Volume per atom and effective hole mass of crystals that contain germanium

Below are volume per atom and effective hole mass for 17 crystals that contain germanium. The values come from rev-vdW-DF2 calculations run in Quantum ESPRESSO 7.5.

| crystal | volume per atom (Å³) | hole mass (mₑ) |
|---|---|---|
| Ge2As2Te5 (P-3m1) | 27.6 | 0.1 |
| GeS (Cmcm) | 20.2 | 0.1 |
| ScGe2BiTe5 (P3m1) | 29.7 | 0.2 |
| Ge2Sn2Te2SeS (Pm) | 27.7 | 0.2 |
| Ge2TeS (R3m) | 23.8 | 0.2 |
| GeSnSe2 (Pmn2_1) | 25.4 | 0.2 |
| Ge2SeS (Pmn2_1) | 22.3 | 0.3 |
| Y2GeSb2Te7 (P3m1) | 32.0 | 0.3 |
| GeBiSb3S7 (P3m1) | 23.9 | 0.4 |
| GeBi2Se4 (R3m) | 27.2 | 0.4 |
| Ge2SeS (P2_1/c) | 22.2 | 0.6 |
| GeSnS3 (P2_1/c) | 24.4 | 0.8 |
| Ge2O3 (R-3) | 13.7 | 0.9 |
| GeSnO2 (P4mm) | 15.9 | 1.1 |
| Sc2Ge2O5 (P-3m1) | 13.0 | 1.8 |
| GeF2 (P2_12_12_1) | 15.8 | 2.4 |
| MgHf2GeO6 (R3) | 12.3 | 5.4 |

Crystals with a larger effective hole mass mostly have a smaller volume per atom. GeBi2Se4 and GeS go against this. GeBi2Se4 has the larger effective hole mass (0.4 mₑ against 0.1 mₑ), yet its volume per atom is larger: 27.2 Å³ against 20.2 Å³. Averaged over the 4 crystals that contain oxygen, the effective hole mass comes to 2.3 mₑ. Over the others it comes to 0.5 mₑ.